**Electron affinity, ionisation energy and band gap for a set of films with (11-20) faces**

We calculated the electron affinity, ionisation energy and band gap of 20 films with (11-20) faces. The method was optB86b-vdW, and the program was VASP 6.6.1. Before these calculations, all structures had been relaxed with PBEsol.

| crystal | crystal structure | film | electron affinity (eV) | ionisation energy (eV) | band gap (eV) |
|---|---|---|---|---|---|
| NaAlO2(11-20) | R-3m | 5.7 Å | 2.2 | 5.768 | 3.53 |
| MgZnO2(11-20) | P3m1 | 6.5 Å | 3.7 | 5.940 | 2.24 |
| BaCaS2(11-20) | R-3m | 8.5 Å | 2.1 | 4.279 | 2.15 |
| MgCd2S3(11-20) | P3m1 | 8.2 Å | 4.2 | 6.289 | 2.11 |
| CdPbSeS(11-20) | R3m | 6.1 Å | 3.3 | 5.311 | 2.04 |
| Ba2SO(11-20) | R-3m | 4.1 Å | 1.9 | 3.964 | 2.01 |
| AlP(11-20) | wurtzite | 9.7 Å | 4.1 | 5.934 | 1.88 |
| SiGeSn2(11-20) | R3m | 4.3 Å, H-capped | 3.3 | 5.056 | 1.74 |
| AlTlAsP(11-20) | P3m1 | 4.1 Å | 4.0 | 5.595 | 1.63 |
| Zn7Al7Sb2P5S7(11-20) | – | 13 Å, Sb at the surface | 4.0 | 5.590 | 1.54 |
| HgCdTe2(11-20) | P3m1 | 9.2 Å | 4.2 | 5.305 | 1.13 |
| AlInAs2(11-20) | R3m | 12.5 Å | 4.2 | 5.228 | 1.03 |
| CdPbTe2(11-20) | R-3m | 4.4 Å | 4.0 | 5.005 | 1.00 |
| SnGeSiC(11-20) | R3m | 3.7 Å | 4.2 | 5.024 | 0.84 |
| CaCuP(11-20) | P6_3/mmc | 8.0 Å | 3.1 | 3.810 | 0.72 |
| VGaC2(11-20) | R3m | 9.8 Å | 4.1 | 4.654 | 0.56 |
| Ge2TeS(11-20) | R3m | 6.0 Å | 4.3 | 4.851 | 0.52 |
| GaInAsN(11-20) | P3m1 | 5.6 Å | 4.8 | 5.243 | 0.43 |
| MnTe(11-20) | wurtzite | 4.4 Å | 4.6 | 4.835 | 0.26 |
| Hg2Pb3Te5(11-20) | – | 11 Å, Hg at the surface | 4.7 | 4.970 | 0.24 |

The electron affinity is largest for GaInAsN(11-20) (4.8 eV) and smallest for Ba2SO(11-20) (1.9 eV). The table shows a trend. When the electron affinity is larger, the band gap is mostly smaller. Among the departures from this tendency is MgCd2S3(11-20). Its electron affinity of 4.2 eV exceeds the 3.1 eV of CaCuP(11-20), whereas its band gap (2.11 eV) is larger than the 0.72 eV found for CaCuP(11-20).